**The maximum gap near the Fermi level, distance to the site's neighbours and change in volume per atom of point defects in crystals that contain phosphorus**

The table lists the maximum gap near the Fermi level, distance to the site's neighbours and change in volume per atom of 21 point defects in crystals that contain phosphorus. All values were calculated with r2SCAN+rVV10 in the unnamed plane-wave code.

```
crystal,crystal structure,defect,max. gap near the Fermi level (eV),mean distance to neighbours (Å),change in volume (%)
Ga2In6As7P,Pm,"Zn-doped, cell of 32 atoms",0.4,2.4549,-0.27
Al5GaAs3P3,P3m1,"Pb-doped, cell of 48 atoms",0.8,2.6665,1.44
Al2GaAsP2,I-4m2,5.56% Pb,1.1,2.6681,1.50
ZrP2S6,P4_2/m,"C-doped, cell of 36 atoms",1.8,1.8261,-3.07
Ga3B4P7,I-4m2,6.67% Ge,0.6,2.2952,-0.12
ZnSnP2,I-42d,"Ti-doped, cell of 40 atoms",1.0,2.3962,-0.75
ZnGeP2,I-42d,"Se-doped, cell of 32 atoms",0.9,2.5049,1.35
Ga2AsP,R3m,"S-doped, cell of 32 atoms",1.1,2.4517,0.38
Cu3PSe4,Pmn2_1,"Si-doped, cell of 32 atoms",0.4,2.2921,0.11
InP,wurtzite,"Re-doped, cell of 36 atoms",0.4,2.3080,-1.42
RhP2,P2_1/c,"Fe-doped, cell of 36 atoms",0.5,2.2592,-1.17
Ga2In5As5P2,R3m,"Cd-doped, cell of 56 atoms",0.3,2.5582,-0.12
RuP2,Pnnm,"Mn-doped, cell of 24 atoms",0.2,2.3219,-0.99
Cd2Si2As3P,C2,"Se-doped, cell of 32 atoms",1.1,2.5902,1.46
BP,zinc blende,"Cd-doped, cell of 54 atoms",0.8,2.2986,3.30
Ga2InP3,I-4m2,"Sn-doped, cell of 30 atoms",1.6,2.5291,0.82
AlIn3P4,P-42m,"Pb-doped, −2.4% biaxial strain in the (001) plane, cell of 32 atoms",0.8,2.6842,2.01
CdSiP2,I-42d,"Se-doped, cell of 40 atoms",1.4,2.6551,0.21
SnPS3,Pc,25% Al,1.0,2.9557,2.42
Ga6P5N,Cm,"Zn-doped, cell of 36 atoms",0.4,2.1353,-0.26
AlB2PN2,Cm,5% O,0.8,1.4165,-1.73
```

Crystals with a larger change in volume per atom mostly have a larger distance to the site's neighbours as well. There are exceptions. Cd-doped BP and Se-doped CdSiP2 go against this tendency. The change in volume per atom of Cd-doped BP is larger, 3.30 % against 0.21 %. Yet its distance to the site's neighbours is smaller, 2.2986 Å against 2.6551 Å. At the top of the range in change in volume per atom stands Cd-doped BP, with 3.30 %. At the bottom stands C-doped ZrP2S6, with -3.07 %.